**Calculated distance to the site's neighbours and density of states near the Fermi level of point defects in crystals that contain bismuth**

Using Quantum ESPRESSO 7.5 with PBE, distance to the site's neighbours and density of states near the Fermi level were computed for 16 point defects in crystals that contain bismuth, and these values make up the table below.

<table>
<tr><th>crystal</th><th>crystal structure</th><th>defect</th><th>mean distance to neighbours (Å)</th><th>DOS within 0.4 eV of the Fermi level (states/eV per atom)</th></tr>
<tr><td>Ga2InBi3</td><td>P3m1</td><td>12.5% Sn</td><td>2.99</td><td>0.185</td></tr>
<tr><td>Lu2AgIrBi2</td><td>R3m</td><td>Ru-doped, cell of 24 atoms</td><td>2.84</td><td>0.221</td></tr>
<tr><td>Au4PbBi</td><td>I-4m2</td><td>Sb-doped, −0.8% biaxial strain in the (001) plane, cell of 24 atoms</td><td>3.38</td><td>0.336</td></tr>
<tr><td>CuAuSnBi</td><td>P3m1</td><td>Sb-doped, cell of 36 atoms</td><td>2.87</td><td>0.391</td></tr>
<tr><td>Cu3Sn2Bi</td><td>P-3m1</td><td>25% As</td><td>2.71</td><td>0.397</td></tr>
<tr><td>Bi</td><td>R-3m</td><td>12.5% Sn</td><td>3.11</td><td>0.400</td></tr>
<tr><td>In2BiSb</td><td>P4mm</td><td>25% Sn</td><td>3.24</td><td>0.419</td></tr>
<tr><td>InBi</td><td>P4/nmm</td><td>12.5% Sn, +0.5% biaxial strain in the (001) plane</td><td>3.23</td><td>0.432</td></tr>
<tr><td>PtBi2</td><td>Pa-3</td><td>12.5% Zn</td><td>2.89</td><td>0.452</td></tr>
<tr><td>GaBi</td><td>P4/nmm</td><td>25% Cd</td><td>3.21</td><td>0.466</td></tr>
<tr><td>GaPt6Bi</td><td>P4/mmm</td><td>Hg-doped, cell of 32 atoms</td><td>2.88</td><td>0.518</td></tr>
<tr><td>Sr4Bi3</td><td>I-43d</td><td>16.7% In</td><td>3.67</td><td>0.534</td></tr>
<tr><td>Mn2BiSb</td><td>P-6m2</td><td>12.5% Pb</td><td>2.83</td><td>0.563</td></tr>
<tr><td>Ca4InBi</td><td>P4mm</td><td>Na-doped, cell of 24 atoms</td><td>3.84</td><td>0.625</td></tr>
<tr><td>RuBiO3</td><td>R3c</td><td>Cd-doped, cell of 30 atoms</td><td>2.51</td><td>0.676</td></tr>
<tr><td>Zr6CuBi2</td><td>P-62m</td><td>8.33% Hf</td><td>3.22</td><td>0.805</td></tr>
</table>

Reading down the column, Na-doped Ca4InBi has the largest distance to the site's neighbours, 3.84 Å, and Cd-doped RuBiO3 the smallest, 2.51 Å. If the crystals are sorted by density of states near the Fermi level, the distance to the site's neighbours column does not follow in any clear way. Splitting the table helps. For the 4 crystals that contain indium, the mean distance to the site's neighbours is 3.33 Å, and for the remaining ones it is 3.01 Å.